**Computed minimum direct gaps of crystals that contain magnesium**

The following minimum direct gaps values were obtained from VASP calculations with r2SCAN. The set comprised 10 crystals that contain magnesium. Before these calculations, all structures were relaxed with PBE. Unlike the other columns, the mean atomic mass came directly from the composition.

| crystal | mean atomic mass (u) | minimum direct gap (eV) |
|---|---|---|
| MgO (Pm-3n) | 20.15 | 3.33 |
| CaMgF4 (Cmcm) | 23.40 | 6.48 |
| Mg4ZrSiO8 (C2/m) | 24.61 | 3.83 |
| MgTiN2 (Pnma) | 25.05 | 0.92 |
| Mg3CdO4 (Cm) | 31.17 | 2.29 |
| Mg2GeSnN4 (Pc) | 37.00 | 2.12 |
| Mg2AsCl (R3m) | 39.75 | 0.32 |
| MgSnO2 (P3m1) | 43.75 | 1.10 |
| BaMg2P2 (P-3m1) | 49.58 | 2.09 |
| Mg2ZnHgTe4 (R3m) | 103.12 | 0.97 |

As a rule, where the minimum direct gap was larger, the mean atomic mass was lower. The trend did not hold for BaMg2P2 compared with MgTiN2. Although BaMg2P2 had the larger minimum direct gap (2.09 eV versus 0.92 eV), its mean atomic mass (49.58 u) was higher than that of MgTiN2 (25.05 u).